## Calculated distance to the site's neighbours, maximum atomic spin moment and density of states near the Fermi level for point defects in crystals that contain cobalt

The table below lists 20 point defects in crystals that contain cobalt with their distance to the site's neighbours, maximum atomic spin moment and density of states near the Fermi level, all calculated with PBEsol in the unnamed plane-wave code.

```
crystal,crystal structure,defect,mean distance to neighbours (Å),max. spin moment of an atom (μB),DOS within 0.4 eV of the Fermi level (states/eV per atom)
BaCo2Ge2,I4/mmm,25% Zn,2.45,0.48,0.715
Fe2CoNi2,I4/mmm,"Al-doped, cell of 25 atoms",2.51,2.44,1.107
Fe3CoNi4Pd4,Pmm2,8.33% Mn,2.58,3.26,0.844
Mn3Fe3Co2,P-4m2,16.7% Ni,2.45,2.56,1.123
Co3IrRu,Cm,25% Cu,2.55,1.34,1.436
ZrCoF6,Fm-3m,"Sc-doped, cell of 32 atoms",2.04,2.70,0.490
Fe8CoNi7,P2/m,7.14% Cu,2.49,2.55,0.869
Co4Cu3,P3m1,5.56% Ni,2.49,1.63,0.828
CoNiB,Ima2,12.5% Mn,2.45,2.27,0.959
VCo4Ni3Si4,Pm,25% Cu,2.57,0.34,0.746
Co9Cu5,P3m1,3.7% Fe,2.50,2.49,0.878
CoCuPt2,Pmmm,25% Pd,2.65,1.99,0.961
La2Co3,Cmce,5.56% Fe,2.36,1.78,1.095
HfCoPt6,P4/mmm,"Ni-doped, cell of 32 atoms",2.74,2.15,1.039
NbAlCo2,Heusler,"Ni-doped, cell of 32 atoms",2.55,1.04,0.575
Co,fcc,"Rh-doped, cell of 27 atoms",2.50,1.72,1.142
MnGaCo2,Heusler,"Ti-doped, cell of 32 atoms",2.46,2.64,0.573
Mn2Co2N,Cmmm,"C-doped, cell of 25 atoms",1.90,2.07,0.867
HfCo2Sn,Heusler,"Ni-doped, cell of 32 atoms",2.67,1.04,0.572
CoCu3,Cmcm,4.17% Au,2.59,1.59,0.731
```

Co3IrRu with 25% Cu has the highest density of states near the Fermi level of the table, 1.436 states/eV per atom. At the other end is Sc-doped ZrCoF6, with 0.490 states/eV per atom. In this table, the maximum atomic spin moment and the density of states near the Fermi level show no clear relation to each other.